### Calculated mean nearest-neighbour distance and maximum zone-centre phonon frequency without LO shift for crystals of space group Cmmm

Calculations with PET-OMAD-S in UPET provide the mean nearest-neighbour distance and maximum zone-centre phonon frequency without LO shift of the 10 crystals of space group Cmmm compiled below.

| crystal | mean nearest-neighbour distance (Å) | max. phonon at Γ, no LO shift (cm⁻¹) |
|---|---|---|
| TlSbI4 | 3.0574 | 142 |
| TaNb | 2.8355 | 169 |
| HfSi | 2.6953 | 331 |
| MgW | 2.6931 | 287 |
| Ga2HgAs2 | 2.6753 | 147 |
| Ag2PbPBr | 2.5693 | 309 |
| WMoS6 | 2.3205 | 499 |
| ZrHf2TiN4 | 2.1953 | 587 |
| MgCdF4 | 2.0393 | 480 |
| CrW2O9 | 1.8488 | 907 |

The data show a tendency for the maximum zone-centre phonon frequency without LO shift to be lower in crystals whose mean nearest-neighbour distance is larger. HfSi and Ga2HgAs2 depart from this tendency. HfSi has the larger mean nearest-neighbour distance (2.6953 Å against 2.6753 Å), yet its maximum zone-centre phonon frequency without LO shift (331 cm⁻¹) is higher than that of Ga2HgAs2 (147 cm⁻¹). The mean nearest-neighbour distance ranges from 1.8488 Å for CrW2O9 to 3.0574 Å for TlSbI4.